**Calculated mean nearest-neighbour distance, density, shear modulus and bulk modulus across crystals that contain aluminium**

Calculations with PET-OMAD-S in UPET supply the mean nearest-neighbour distance, density, shear modulus and bulk modulus of the 9 crystals that contain aluminium gathered in the following table.

| crystal | mean nearest-neighbour distance (Å) | density (g/cm³) | shear modulus (GPa) | bulk modulus (GPa) |
|---|---|---|---|---|
| ZrAl2B6 (R-3m) | 1.984 | 4.2 | 140.5 | 196.3 |
| AlGa3SbP3 (R3m) | 2.383 | 4.2 | 39.6 | 70.2 |
| Al5In3Sb3As2P3 (Pm) | 2.480 | 4.4 | 28.0 | 58.7 |
| AlGa2In2SbAs4 (Cm) | 2.505 | 5.2 | 28.7 | 56.2 |
| TiNbAl2Ru4 (P4/mmm) | 2.625 | 8.9 | 111.8 | 214.9 |
| AlIn4Sb4As (R3m) | 2.718 | 5.4 | 23.3 | 46.7 |
| Y2Al2SiGe (Amm2) | 2.737 | 4.7 | 58.9 | 85.6 |
| AlIn2Sb3 (I-4m2) | 2.747 | 5.3 | 23.2 | 45.8 |
| Al3Ag (Cmmm) | 2.842 | 4.8 | 30.2 | 88.9 |

As a rule, the bulk modulus tends to be higher where the shear modulus is higher. For ZrAl2B6, the shear modulus of 140.5 GPa exceeds the 111.8 GPa of TiNbAl2Ru4, yet its bulk modulus is lower, 196.3 GPa against 214.9 GPa, contrary to the trend.